We calculate the densities of states near the Fermi level of 7 crystals that contain titanium with LDA, using SIESTA, and collect the results in the table below. A relaxation with PBE provides the crystal structures for these calculations. Unlike the other values, the mean atomic mass follows directly from the formula.

| crystal | DOS within 0.2 eV of the Fermi level (states/eV per atom) | mean atomic mass (u) |
|---|---|---|
| Ti2CN (P4/mmm) | 0.32 | 30 |
| TiNbAlC (P-6m2) | 0.36 | 45 |
| Zr2TiS6 (P-3m1) | 0.38 | 47 |
| HfTi2N3 (I4/mmm) | 0.37 | 53 |
| Ti2AlAg (P4/mmm) | 1.11 | 58 |
| TiTaWC3 (Imm2) | 0.36 | 75 |
| HfTi2 (C2/m) | 1.13 | 91 |

At the top of the range for density of states near the Fermi level stands HfTi2 with 1.13 states/eV per atom. At the bottom stands Ti2CN with 0.32 states/eV per atom. In most cases, a higher density of states near the Fermi level goes together with a higher mean atomic mass. The tendency does not hold for Zr2TiS6 and TiTaWC3. With 0.38 states/eV per atom against 0.36 states/eV per atom, Zr2TiS6 has the higher density of states near the Fermi level, yet its mean atomic mass (47 u) is lower than that of TiTaWC3 (75 u). On average, the density of states near the Fermi level comes to 0.35 states/eV per atom for the 3 crystals that contain carbon and to 0.75 states/eV per atom for the rest. A nearly equal density of states near the Fermi level (1.11 states/eV per atom for Ti2AlAg, 1.13 states/eV per atom for HfTi2) does not bring a similar mean atomic mass here, since the values are 58 u and 91 u.